This table holds calculated elastic constant C33 and volume per atom for 9 crystals that contain tin. The method was PET-OMAD-S, run in UPET.

\begin{tabular}{lrr}
\hline
crystal & C33 (GPa) & volume per atom (Å³) \\
\hline
Si9Sn5 (R3m) & 123.93 & 24.80 \\
SiGe7Sn4 (P3m1) & 109.35 & 26.24 \\
CaLiSn (P6\_3/mmc) & 101.37 & 25.45 \\
Si3Sn2C3 (R3m) & 100.59 & 15.26 \\
BeAg2SnSe4 (I-42m) & 83.35 & 23.77 \\
CsSnP (P6\_3mc) & 55.51 & 32.41 \\
Na2Mg5Sn3 (I4/mmm) & 42.87 & 25.37 \\
Ca2SiSnP4 (I-4) & 33.34 & 23.32 \\
GeSnS4 (I-4) & 31.46 & 25.53 \\
\hline
\end{tabular}

The largest volume per atom belongs to CsSnP, with 32.41 Å³. The smallest volume per atom belongs to Si3Sn2C3, with 15.26 Å³. The volume per atom says little about the elastic constant C33 here. The two do not follow each other in any clear way. Split the table in two. The 4 crystals that contain silicon have a mean volume per atom of 22.41 Å³. The others have a mean of 26.51 Å³.